The table below lists the density of states near the Fermi level, mean nearest-neighbour distance and work function of 7 films with (111) faces, as calculated with PBEsol in the unnamed code.

\begin{tabular}{lrrrrr}
\hline
crystal & crystal structure & film & DOS within 0.2 eV of the Fermi level (states/eV per atom) & mean nearest-neighbour distance (Å) & work function (eV) \\
\hline
V(111) & – & 8 Å, V at the surface & 1.5 & 2.376 & 3.8 \\
Sc6In2O(111) & Fm-3m & 20.5 Å & 1.2 & 2.400 & 3.9 \\
AuSn2(111) & fluorite & 3.9 Å & 0.6 & 2.865 & 4.2 \\
TiCo3(111) & – & 8 Å, Co at the surface & 1.1 & 2.455 & 4.9 \\
Ag3Au2(111) & – & 12 Å, Au at the surface & 0.3 & 2.863 & 5.1 \\
Mn4Ni4N(111) & – & 8 Å, Ni at the surface & 1.4 & 1.987 & 5.2 \\
Mo3S2O4(111) & – & 8 Å, S at the surface & 0.7 & 2.161 & 5.5 \\
\hline
\end{tabular}

The mean nearest-neighbour distance and the density of states near the Fermi level generally moved in opposite directions: a larger mean nearest-neighbour distance mostly went with a lower density of states near the Fermi level. One exception was Sc6In2O(111), whose mean nearest-neighbour distance of 2.400 Å was larger than the 2.161 Å of Mo3S2O4(111), while its density of states near the Fermi level, 1.2 states/eV per atom, was higher than that of Mo3S2O4(111), 0.7 states/eV per atom.